Calculated effective hole mass and formation energy of crystals that contain niobium

We calculated the effective hole mass and formation energy of 15 crystals that contain niobium with r2SCAN in VASP 6.6.1 and give the results in the table. The column for mean atomic mass is taken from the formula alone.

```
crystal                mean atomic mass (u)  hole mass (mₑ)  formation energy (eV/atom)
Li2TaNbO6 (R3)                           38            1.91                      -2.922
Li2NbVO6 (P4/m)                          25            1.77                      -2.540
NbPb2BiO6 (Amm2)                         81            0.67                      -1.828
Ta3NbO10 (Pmm2)                          57            1.82                      -3.034
Na2TaNbSe6 (R3)                          79            0.75                      -0.891
NbInPt (half-Heusler)                   134            0.22                      -0.563
NbTlPt (half-Heusler)                   164            0.22                      -0.223
Na2TaNbS6 (R3)                           51            0.98                      -1.111
Li4TaNb3O12 (R3)                         34            2.03                      -2.891
Nb2O5 (Pmmn)                             38            2.14                      -2.941
La3Y3TaNbO14 (P1)                        54            1.99                      -3.719
Ba3Nb2SnO9 (P6_3/mmc)                    57            1.02                      -2.895
LiLaNb2O7 (I-4m2)                        40            1.52                      -3.130
TaNbS5 (P1)                              62            1.77                      -0.862
Lu2TaNbO8 (Immm)                         63            2.33                      -3.395
```

Split by whether they contain oxygen, the crystals give mean effective hole masses of 1.72 mₑ (the 10 that do) and 0.79 mₑ (the rest). On the whole, the formation energy falls as the effective hole mass rises: where the effective hole mass is larger, the formation energy tends to be lower. Li4TaNb3O12 and LiLaNb2O7 go the other way. Although the effective hole mass of Li4TaNb3O12 is larger (2.03 mₑ versus 1.52 mₑ), its formation energy of -2.891 eV/atom is higher than the -3.130 eV/atom found for LiLaNb2O7.